For 10 films that contain zinc, the band gap, mean nearest-neighbour distance and work function were determined by calculation. The method was PBE and the code was GPAW.

```
crystal          crystal structure                     film  band gap (eV)  mean nearest-neighbour distance (Å)  work function (eV)
MgZn(001)                     C2/m                    9.2 Å          0.000                                2.758               3.690
ZnGa4PtSi4(010)                  –  12 Å, Si at the surface          0.000                                2.467               4.507
ZnAuGe2(100)                Pmn2_1                    4.0 Å          0.000                                2.565               4.152
ZnAl2(0001)                      –   7 Å, Al at the surface          0.000                                2.633               3.678
LiZn(111)                    Fd-3m                    3.6 Å          0.000                                2.571               2.901
MgZnAg(001)                      –  10 Å, Ag at the surface          0.000                                2.833               4.316
Zn2CuAg(110)                     –   8 Å, Ag at the surface          0.000                                2.604               4.433
MnZnPd2(110)                  Pmmm                    4.5 Å          0.000                                2.620               4.457
ZnPt3(111)              Cu3Au type                    9.1 Å          0.000                                2.736               5.182
MnZn2Cu(110)                P4/mmm                    5.8 Å          0.000                                2.582               4.309
```

Values of the mean nearest-neighbour distance range from 2.467 Å for ZnGa4PtSi4(010) to 2.833 Å for MgZnAg(001). No clear relationship between the work function and the mean nearest-neighbour distance emerges from this table.